For 17 crystals that contain sulfur, the table gives the minimum direct gaps that TASK calculations in GPAW 26.7.0 yield. The crystal structures come from an earlier relaxation with PBEsol. Unlike the other columns, the mean atomic mass comes from the formula alone, not from the calculations.

| crystal | structure | minimum direct gap (eV) | mean atomic mass (u) |
|---|---|---|---|
| HfPbSO2 | P4/mmm | 2.497 | 89.95 |
| Li2HgSiTe3S | Cm | 1.581 | 82.18 |
| NaHS | Pmc2_1 | 5.474 | 18.69 |
| Cd6TeSe3S2 | P31m | 2.259 | 91.92 |
| Ag2HgSiTe3S | Cm | 1.030 | 107.41 |
| Cd2HgS3 | I-4m2 | 1.782 | 86.93 |
| Cd6SeS5 | P3m1 | 2.233 | 76.14 |
| Au2HgSiTe3S | Cm | 0.757 | 129.68 |
| NaInS2 | R-3m | 3.328 | 50.48 |
| Te8S | C2 | 0.560 | 116.98 |
| Ba3SO2 | I4/mmm | 3.001 | 79.34 |
| Cd2TeS | P-4m2 | 1.814 | 96.12 |
| Zn2SeS | P3m1 | 3.196 | 60.45 |
| NaLiS2 | P3m1 | 2.099 | 23.51 |
| CdSnSeS | R3m | 1.252 | 85.54 |
| RbLaS2 | R-3m | 4.210 | 72.12 |
| Mg4TeS3 | Cm | 4.171 | 40.12 |

The mean atomic mass and the minimum direct gap tend to move in opposite directions: a higher mean atomic mass usually comes with a smaller minimum direct gap. The tendency does not hold for Cd6TeSe3S2 and Li2HgSiTe3S. Although Cd6TeSe3S2 has a higher mean atomic mass (91.92 u against 82.18 u), its minimum direct gap is larger than that of Li2HgSiTe3S (2.259 eV against 1.581 eV). Crystals that contain silicon, 3 in this table, reach a mean minimum direct gap of 1.123 eV, while the others average 2.705 eV.